Calculated band gap, surface energy, electron affinity and ionisation energy of films that contain zinc

The table below gives the band gap, surface energy, electron affinity and ionisation energy of 15 films that contain zinc. All values were obtained from PBE calculations carried out in CP2K 2026.2.

```
crystal           crystal structure    film  band gap (eV)  surface energy (J/m²)  electron affinity (eV)  ionisation energy (eV)
LiZnN(110)             half-Heusler  10.4 Å          0.530                   1.00                    3.25                    3.78
ZnS(10-10)                   P6_3mc   7.8 Å          0.889                   0.74                    4.19                    5.08
Na2ZnGeO4(010)                 C2/m   7.6 Å          1.231                   0.82                    3.10                    4.33
HgZnTe2(11-20)                 P3m1   4.5 Å          2.022                   0.09                    3.46                    5.48
InGaZnO4(11-20)                 R3m   5.0 Å          1.103                   1.07                    4.80                    5.90
MgZn2CdO4(11-20)               P3m1   6.7 Å          1.257                   0.83                    4.50                    5.76
Zn5TeS4(100)                  I-4m2   6.0 Å          1.343                   0.38                    3.73                    5.07
ZnCdTe2(11-20)                  R3m   6.8 Å          1.606                   0.22                    3.64                    5.24
NaZnSb(100)                  P4/nmm   8.9 Å          0.180                   0.33                    3.30                    3.48
ZnSnO3(001)                    C2/m  18.0 Å          1.159                   0.57                    6.39                    7.55
MgZnO2(100)                  Pmn2_1   8.3 Å          2.062                   1.15                    3.75                    5.81
Zn3SO2(100)                    Imm2   7.0 Å          1.788                   0.50                    4.32                    6.10
Mg4ZnO5(001)                   Immm  22.6 Å          1.742                   2.26                    3.02                    4.76
ZnHgS2(11-20)                  P3m1   7.9 Å          1.548                   0.17                    4.32                    5.87
ZnSiN2(11-20)                  P3m1   4.6 Å          1.193                   1.24                    4.51                    5.70
```

Of the crystals considered, Mg4ZnO5(001) has the highest surface energy, at 2.26 J/m², whereas HgZnTe2(11-20), at 0.09 J/m², has the lowest. Within this set, the band gap does not vary with the surface energy in any systematic way. The mean surface energy is 1.41 J/m² for the 3 crystals that contain magnesium and 0.59 J/m² for those that do not.